For 17 hafnium-doped crystals we collect here the substitution energy, distance to the site's neighbours and change in volume per atom, obtained from calculations with PET-OMat-S in UPET.

```
crystal    crystal structure                                                                defect  substitution energy (eV)  mean distance to neighbours (Å)  change in volume (%)
ZrTi3N4                Pm-3m                                            Hf-doped, cell of 32 atoms                    −0.321                             2.16                  −0.3
VGaC2                    R3m                                            Hf-doped, cell of 28 atoms                    −0.573                             2.16                   2.3
ScNbSi2O8              I-4m2                                            Hf-doped, cell of 48 atoms                    −1.971                             2.20                   1.0
ZrTi2N3               I4/mmm                                            Hf-doped, cell of 30 atoms                    −0.216                             2.22                   1.3
Sc5GaN6                P-3m1                                            Hf-doped, cell of 48 atoms                    −0.505                             2.22                   0.1
ScInN2                  R-3m                                            Hf-doped, cell of 28 atoms                     0.374                             2.22                   0.8
ZrNb2CN2                Immm                                            Hf-doped, cell of 30 atoms                    −0.088                             2.25                  −0.2
ZrN                   I4/mmm  Hf-doped, −0.75% biaxial strain in the (001) plane, cell of 32 atoms                    −0.051                             2.25                  −0.1
ZrWC                    P3m1                                            Hf-doped, cell of 27 atoms                    −0.169                             2.26                  −0.3
Ti5Ge3              P6_3/mcm                                            Hf-doped, cell of 32 atoms                     0.541                             2.73                   1.3
Ta2NbSi6                C222                                            Hf-doped, cell of 36 atoms                     0.389                             2.75                   0.8
TiZn               CsCl type                                            Hf-doped, cell of 32 atoms                     0.068                             2.78                   1.1
ZrCoNiSi2              I-4m2                                            Hf-doped, cell of 25 atoms                     0.282                             2.98                  −0.3
Ti2Sn               P6_3/mmc                                            Hf-doped, cell of 36 atoms                    −0.007                             3.07                   0.7
YRu3B2                P6/mmm                                            Hf-doped, cell of 36 atoms                     0.112                             3.13                  −0.5
ZrMo2            cubic Laves                                            Hf-doped, cell of 24 atoms                    −0.079                             3.18                  −0.2
Sr5Mg                    R32                                            Hf-doped, cell of 24 atoms                     2.297                             3.75                  −3.2
```

- There is a general tendency for the substitution energy to be higher where the distance to the site's neighbours is larger.
- Compare Hf-doped ZrMo2 with Hf-doped ScInN2. Although Hf-doped ZrMo2 has the larger distance to the site's neighbours (3.18 Å versus 2.22 Å), its substitution energy of −0.079 eV is lower than that of Hf-doped ScInN2, which is 0.374 eV.
- The 3 crystals that contain scandium have a mean substitution energy of −0.701 eV, the others one of 0.156 eV.

The energies listed are for neutral defects, where atoms are exchanged with the pure elements.